# Calculated volume per atom, density of states at the Fermi level and net spin moment per atom of crystals that contain iron

The table below gives the volume per atom, density of states at the Fermi level and net spin moment per atom of 6 crystals that contain iron. I calculated all values with PBE in the unnamed plane-wave code.

<table>
<tr><th>crystal</th><th>structure</th><th>volume per atom (Å³)</th><th>DOS at the Fermi level (states/eV per atom)</th><th>net moment per atom (μB)</th></tr>
<tr><td>Al2Ga3Fe5</td><td>C2/m</td><td>12.668</td><td>0.88</td><td>0.873</td></tr>
<tr><td>Fe3Co2Pt</td><td>Cmmm</td><td>12.490</td><td>0.96</td><td>2.058</td></tr>
<tr><td>FeCo4Pt3</td><td>I4/mmm</td><td>13.054</td><td>1.19</td><td>1.381</td></tr>
<tr><td>FeCoNi2</td><td>P4/mmm</td><td>11.096</td><td>0.76</td><td>1.406</td></tr>
<tr><td>RbBaFe4As4</td><td>Cmmm</td><td>20.119</td><td>0.89</td><td>0.193</td></tr>
<tr><td>Fe2Co2Ni</td><td>I4mm</td><td>11.257</td><td>0.84</td><td>1.786</td></tr>
</table>

A larger volume per atom usually goes together with a higher density of states at the Fermi level in this table. Al2Ga3Fe5 does not fit this tendency: its volume per atom is larger than that of Fe3Co2Pt (12.668 Å³ against 12.490 Å³), yet its density of states at the Fermi level is lower (0.88 states/eV per atom against 0.96 states/eV per atom). The volume per atom is largest for RbBaFe4As4 and smallest for FeCoNi2, with values of 20.119 Å³ and 11.096 Å³. As is usual for PBE, the volumes are likely slightly too large and the densities slightly too low.